## Crystals of space group P3m1: formation energy and mean nearest-neighbour distance

The table covers 7 crystals of space group P3m1. Its columns give the formation energy and mean nearest-neighbour distance, as calculated with PBE in Quantum ESPRESSO. The column for mean atomic mass is taken from the formula of each crystal. It is not a calculated result.

| crystal | formation energy (eV/atom) | mean nearest-neighbour distance (Å) | mean atomic mass (u) |
|---|---|---|---|
| Si3Pb4C | 0.763 | 2.48 | 115.63 |
| Hg6TeSe2S3 | −0.137 | 2.64 | 132.11 |
| Ga2InAs3 | −0.287 | 2.52 | 79.84 |
| Al5InAs3N3 | −0.419 | 2.11 | 43.04 |
| Zn3HgTe2Se2 | −0.423 | 2.59 | 101.23 |
| Zn2TeS | −0.558 | 2.44 | 72.60 |
| LaYSc2O6 | −3.373 | 2.18 | 41.37 |

The smallest mean nearest-neighbour distance is found for Al5InAs3N3, with 2.11 Å. The largest is found for Hg6TeSe2S3, with 2.64 Å. The mean nearest-neighbour distance and the mean atomic mass tend to rise together. A larger mean nearest-neighbour distance usually goes with a higher mean atomic mass. Ga2InAs3 and Si3Pb4C are an exception. Ga2InAs3 has the larger mean nearest-neighbour distance (2.52 Å against 2.48 Å). Yet its mean atomic mass is lower, at 79.84 u against 115.63 u.

These calculations do not tell whether each crystal can be made. Some are known only on paper.